Lattice parameter a, Debye temperature, Fermi velocity and density of states near the Fermi level for crystals with the Heusler structure

The following values are calculated, not measured: lattice parameter a, Debye temperature, Fermi velocity and density of states near the Fermi level for 8 crystals with the Heusler structure, obtained with PBEsol in VASP.

<table>
<tr><th>crystal</th><th>a (Å)</th><th>elastic Debye temperature (K)</th><th>mean Fermi velocity (×10⁵ m/s)</th><th>DOS within 0.2 eV of the Fermi level (states/eV per atom)</th></tr>
<tr><td>Ga2RhRu</td><td>5.98</td><td>441.1</td><td>7.7</td><td>0.28</td></tr>
<tr><td>LuTlCu2</td><td>6.49</td><td>232.7</td><td>8.1</td><td>0.30</td></tr>
<tr><td>ZrCo2Sn</td><td>6.20</td><td>406.4</td><td>3.4</td><td>0.33</td></tr>
<tr><td>Li2InPb</td><td>6.85</td><td>191.8</td><td>11.6</td><td>0.33</td></tr>
<tr><td>YInAu2</td><td>6.88</td><td>181.8</td><td>8.4</td><td>0.41</td></tr>
<tr><td>MgNi2Sn</td><td>6.09</td><td>365.4</td><td>6.6</td><td>0.49</td></tr>
<tr><td>ZnNi2Pb</td><td>6.10</td><td>183.6</td><td>5.9</td><td>0.55</td></tr>
<tr><td>YCdAg2</td><td>6.86</td><td>198.4</td><td>5.2</td><td>0.67</td></tr>
</table>

Of the crystals listed, Ga2RhRu has the highest Debye temperature, at 441.1 K, while YInAu2 has the lowest, at 181.8 K. As a rule, though not without exceptions, a higher Debye temperature goes together with a smaller lattice parameter a in this table. An exception is LuTlCu2: its Debye temperature (232.7 K) is higher than that of ZnNi2Pb (183.6 K), yet its lattice parameter a (6.49 Å) is larger than that of ZnNi2Pb (6.10 Å).